### Table: effective electron mass and mean nearest-neighbour distance of crystals of space group Fm-3m

Entries: 10 crystals of space group Fm-3m. Columns: effective electron mass and mean nearest-neighbour distance, as calculated with PBEsol in Quantum ESPRESSO.

| crystal | electron mass (mₑ) | mean nearest-neighbour distance (Å) |
|---|---|---|
| Cs2LiAlH6 | 0.45 | 2.087 |
| ScTaGe2O6 | 0.28 | 2.137 |
| Sr2TiPbO6 | 0.38 | 2.140 |
| Rb2KAlF6 | 0.49 | 2.144 |
| Rb2NaRhF6 | 1.84 | 2.215 |
| YF3 | 0.83 | 2.379 |
| Cs2CdPbF6 | 0.66 | 2.456 |
| Cs2PtCl6 | 0.82 | 2.609 |
| Rb2TeBr6 | 0.36 | 2.948 |
| K3Sb | 0.12 | 3.614 |

K3Sb has the largest mean nearest-neighbour distance (3.614 Å), Cs2LiAlH6 the smallest (2.087 Å). No clear link between the mean nearest-neighbour distance and the effective electron mass is visible here.